For this screening we calculated the mean nearest-neighbour distance and density of 15 crystals that contain lutetium using PET-OMat-S as implemented in UPET 0.3.1, and the results are collected in the table. The mean atomic mass in the table is not a calculated result but follows directly from each formula.

| crystal | mean nearest-neighbour distance (Å) | mean atomic mass (u) | density (g/cm³) |
|---|---|---|---|
| Lu2YScO6 (R32) | 2.09 | 57.98 | 7.01 |
| Lu2MgS4 (spinel) | 2.55 | 71.78 | 5.03 |
| La3LuO6 (P3m1) | 2.35 | 68.77 | 7.31 |
| Lu2Fe3NiB4C2 (C222) | 1.85 | 53.62 | 8.33 |
| LuAuGe (P6_3mc) | 2.74 | 148.19 | 12.14 |
| LuRu3B2 (P6/mmm) | 2.33 | 83.30 | 10.63 |
| K2LuAgCl6 (Fm-3m) | 2.82 | 57.37 | 3.20 |
| LuCo2 (cubic Laves) | 2.64 | 97.61 | 11.09 |
| LuYO3 (P3m1) | 2.24 | 62.37 | 7.84 |
| LaLuS2 (P4/mmm) | 2.83 | 94.50 | 6.93 |
| Lu2AlAs3 (P-6m2) | 2.79 | 100.28 | 7.49 |
| LuSc3Os8 (P3m1) | 2.73 | 152.64 | 14.87 |
| KLuTeS (R3m) | 2.95 | 93.43 | 5.23 |
| Lu2Pd2Pb (P4/mbm) | 2.91 | 154.00 | 11.77 |
| LuYSi2O7 (C2/m) | 1.75 | 39.28 | 5.02 |

- The largest mean nearest-neighbour distance belongs to KLuTeS and the smallest mean nearest-neighbour distance to LuYSi2O7, with 2.95 Å and 1.75 Å respectively.
- Crystals with a larger mean nearest-neighbour distance mostly have a higher mean atomic mass as well, though the trend is not strict.
- Compare K2LuAgCl6 with LuRu3B2: the mean nearest-neighbour distance is larger for K2LuAgCl6 (2.82 Å against 2.33 Å), while the mean atomic mass is lower (57.37 u against 83.30 u).
- KLuTeS does not follow the tendency either. Its mean nearest-neighbour distance of 2.95 Å is larger than the 2.73 Å of LuSc3Os8, while its mean atomic mass of 93.43 u is lower than that of LuSc3Os8, which is 152.64 u.
- KLuTeS and Lu2Pd2Pb have nearly the same mean nearest-neighbour distance (2.95 Å and 2.91 Å), but their values of mean atomic mass differ clearly: 93.43 u against 154.00 u.